Crystals that contain gallium, calculated longitudinal speed of sound and transverse speed of sound

The longitudinal speed of sound and transverse speed of sound shown here for 9 crystals that contain gallium are calculated values. VASP 6.6.1 was used, with PBE as the method.

| crystal | structure | longitudinal speed of sound (km/s) | transverse speed of sound (km/s) |
|---|---|---|---|
| Li3AlGa2O6 | P31m | 6.3 | 3.502 |
| LaGaO3 | R-3c | 6.1 | 3.282 |
| AlGaBiP | Pmm2 | 4.2 | 2.361 |
| Ga4SbAsP2 | P-42m | 5.0 | 2.941 |
| AlGaInSb3 | P3m1 | 3.9 | 2.188 |
| AlGa2N3 | P3m1 | 8.0 | 4.620 |
| AlGaSbAs | Pm | 4.6 | 2.648 |
| GaIn3S6 | R3 | 4.7 | 2.204 |
| Ga2InN3 | Immm | 6.6 | 3.813 |

When the crystals are compared by transverse speed of sound, those with the higher values are mostly found to have a higher longitudinal speed of sound too. This does not hold for every pair. AlGaBiP has a higher transverse speed of sound than GaIn3S6 (2.361 km/s against 2.204 km/s), but a lower longitudinal speed of sound (4.2 km/s against 4.7 km/s). Of all crystals in the table, AlGaInSb3 has the lowest transverse speed of sound (2.188 km/s) and AlGa2N3 the highest (4.620 km/s).